## Films that contain gallium: calculated ionisation energy and band gap

I ran r2SCAN+D3(BJ) calculations in VASP for 9 films that contain gallium, and the table below gives the ionisation energy and band gap that came out of them. The crystal structures themselves had been relaxed beforehand with r2SCAN.

```
crystal,crystal structure,film,ionisation energy (eV),band gap (eV)
Al3GaIn2As3P3(010),Cm,18.2 Å,5.5,1.5
GaInSbP(11-20),P3m1,6.3 Å,5.1,0.5
GaIn2SbAs2(010),Imm2,19.3 Å,4.7,0.6
Ga3In2As4P(11-20),R3m,8.2 Å,5.3,1.4
Ga2InSbAs2(11-20),P3m1,6.4 Å,5.1,0.6
AlGaSbAs(11-20),R3m,8.3 Å,5.1,1.1
Ga3AlN4(010),Cm,7.9 Å,5.9,2.3
AlGa2As3(11-20),P3m1,10.0 Å,5.3,1.1
Al2GaSb2As(100),Imm2,8.6 Å,5.2,1.2
```

Of all the crystals in the table, Ga3AlN4(010) has the largest band gap, at 2.3 eV, while GaInSbP(11-20) has the smallest, at 0.5 eV. The ionisation energy follows the band gap fairly well, in the sense that crystals whose band gap is larger mostly have a higher ionisation energy too. GaIn2SbAs2(010) and GaInSbP(11-20) go against the trend. With a band gap of 0.6 eV, GaIn2SbAs2(010) lies above GaInSbP(11-20) at 0.5 eV, while its ionisation energy is lower, at 4.7 eV against 5.1 eV. Averaged over the 5 crystals that contain antimony, the band gap is 0.8 eV, compared with 1.6 eV for the rest.